We calculate the Fermi velocity and volume per atom of 9 crystals of two elements with revTPSS, using VASP 6.6.1, and collect the results in the table below.

| crystal | structure | mean Fermi velocity (×10⁵ m/s) | volume per atom (Å³) |
|---|---|---|---|
| Ga2Au | antifluorite | 11.6 | 18.751 |
| LaZn | CsCl type | 4.5 | 24.925 |
| GePb | zinc blende | 8.2 | 32.346 |
| MoC | zinc blende | 3.8 | 12.702 |
| TaRu | P4/mmm | 5.0 | 15.555 |
| AgSn | CsCl type | 12.4 | 21.137 |
| FeNi | R-3m | 3.7 | 10.852 |
| RuSi2 | fluorite | 5.8 | 14.873 |
| NiRu | P4/nmm | 3.5 | 12.018 |

- Sorting by volume per atom, we find that the Fermi velocity mostly rises along with it.
- A comparison of LaZn and Ga2Au runs against this tendency. LaZn has the larger volume per atom of the two (24.925 Å³ against 18.751 Å³), while its Fermi velocity (4.5 ×10⁵ m/s) is lower than that of Ga2Au (11.6 ×10⁵ m/s).
- Among the crystals, AgSn reaches the highest Fermi velocity with 12.4 ×10⁵ m/s, while NiRu shows the lowest Fermi velocity with 3.5 ×10⁵ m/s.